**Calculated mean nearest-neighbour distance and density for crystals of space group P3m1**

This table covers mean nearest-neighbour distance and density for 9 crystals of space group P3m1. The numbers come from calculations. They were run in VASP 6.6.1 with r2SCAN. The mean atomic mass is not a calculated result. It follows from the formula.

| crystal | mean nearest-neighbour distance (Å) | density (g/cm³) | mean atomic mass (u) |
|---|---|---|---|
| VGe2B | 2.201 | 5.620 | 51.8 |
| Be2CdHgS4 | 2.243 | 4.844 | 57.4 |
| TiTaNbC3 | 2.207 | 9.101 | 59.6 |
| CaZnHgS3 | 2.473 | 4.393 | 67.0 |
| ScBSb2 | 2.420 | 5.370 | 74.8 |
| Mn4Hg2TeSe5 | 2.603 | 5.660 | 95.3 |
| Zn2HgTe2Se | 2.622 | 6.379 | 110.9 |
| Cd4Te3Se | 2.769 | 5.624 | 113.9 |
| GaIn5Sb6 | 2.793 | 5.558 | 114.5 |

Sort the crystals by mean atomic mass. The density then shows no clear order.